# Computed distance to the site's neighbours and change in volume per atom for a set of point defects in crystals that contain silver

This table contains calculated distance to the site's neighbours and change in volume per atom for 21 point defects in crystals that contain silver. Method: EAM. Code: LAMMPS.

```
crystal    crystal structure                                                               defect  mean distance to neighbours (Å)  change in volume (%)
Ag3Pt             Cu3Au type                                           Ni-doped, cell of 32 atoms                            2.808                  −0.1
Fe2Co3Ag3               P4mm                                                               25% Ni                            2.446                  −0.2
AgAu3             Cu3Au type                                           Pb-doped, cell of 32 atoms                            2.999                   2.4
MgAg                  P4/mmm  Au-doped, +1.5% biaxial strain in the (001) plane, cell of 32 atoms                            3.129                  −0.2
CoAg                    R-3m                                           Ni-doped, cell of 32 atoms                            2.667                  −1.1
Al5Cu2Ag5               P3m1                                                               20% Pb                            3.417                   9.3
Ag3Au                  P-6m2                                                               25% Pt                            2.859                  −1.3
TiAg                  P4/nmm                                           Cu-doped, cell of 32 atoms                            2.886                  −0.8
NiAgAuPd                  Cm                                                             11.1% Cu                            2.744                  −0.4
CuAgPt                  P3m1                                                             11.1% Au                            2.750                   0.9
AgAu7                  Fm-3m                                           Pd-doped, cell of 32 atoms                            2.863                  −0.4
Ta2Cu3Ag                P3m1                                                              12.5% W                            2.808                   0.3
Ag5Au                  P-3m1                                           Pd-doped, cell of 24 atoms                            2.866                  −0.7
Co2CuAg                P-6m2                                                             6.25% Au                            2.631                   1.2
Cu3Ag                 P4/mmm                      16.7% Au, −2% biaxial strain in the (001) plane                            2.693                   3.3
Al4Ag3                I4/mmm                                           Au-doped, cell of 35 atoms                            2.872                  −0.2
Ag                       fcc                                                              3.7% Fe                            2.849                  −1.0
Al3Cu4Ag3               P3m1                                                             6.25% Pt                            2.724                  −0.1
AlNiCuAg               F-43m                                           Pb-doped, cell of 32 atoms                            2.820                   3.6
Al3Ag                   Cmmm                                           Pb-doped, cell of 32 atoms                            3.005                   3.2
AgAu                    R-3m                                           Cu-doped, cell of 32 atoms                            2.831                  −0.7
```

No trend linking distance to the site's neighbours to change in volume per atom is evident in the data.